Calculated values (PBE+D3(BJ), GPAW) of the density and volume per atom for 14 crystals that contain silver follow. No calculation lies behind the mean atomic mass. The formula fixes it.

| crystal | structure | density (g/cm³) | volume per atom (Å³) | mean atomic mass (u) |
|---|---|---|---|---|
| CaAg2H2Cl2 | P4/mmm | 3.828 | 20.37 | 47 |
| AgIO4 | I-42m | 5.052 | 16.37 | 50 |
| CdAg2GeO4 | P-3m1 | 7.452 | 12.95 | 58 |
| LiAgGe | P6_3/mmc | 6.370 | 16.29 | 62 |
| NaAgSe | P4/nmm | 5.564 | 20.87 | 70 |
| GaAgSeS | Pm | 6.332 | 18.92 | 72 |
| CaAgAs | P6_3/mmc | 5.715 | 21.59 | 74 |
| Cs2InAgBr2Cl4 | I4/mmm | 4.288 | 30.59 | 79 |
| AgBiO2 | P4mm | 9.535 | 15.19 | 87 |
| SrAgAs | P6_3/mmc | 6.180 | 24.22 | 90 |
| AgBiAsCl | R3m | 7.277 | 24.37 | 107 |
| InAg | WC type | 9.184 | 20.13 | 111 |
| LuAg | CsCl type | 10.804 | 21.73 | 141 |
| In2AgAu2 | P3m1 | 12.018 | 20.21 | 146 |

Of all entries, In2AgAu2 has the highest density, at 12.018 g/cm³, and CaAg2H2Cl2 the lowest, at 3.828 g/cm³. Crystals with a higher density mostly have a higher mean atomic mass as well. The tendency fails for CdAg2GeO4 and Cs2InAgBr2Cl4. Although CdAg2GeO4 has the higher density (7.452 g/cm³ against 4.288 g/cm³), its mean atomic mass is lower (58 u against 79 u). Cs2InAgBr2Cl4 is less dense than CdAg2GeO4 although its atoms are heavier. The reason is that they take up more room: 30.59 Å³ against 12.95 Å³ per atom. The mean density is 5.131 g/cm³ among the 3 crystals that contain chlorine and 7.655 g/cm³ among the rest.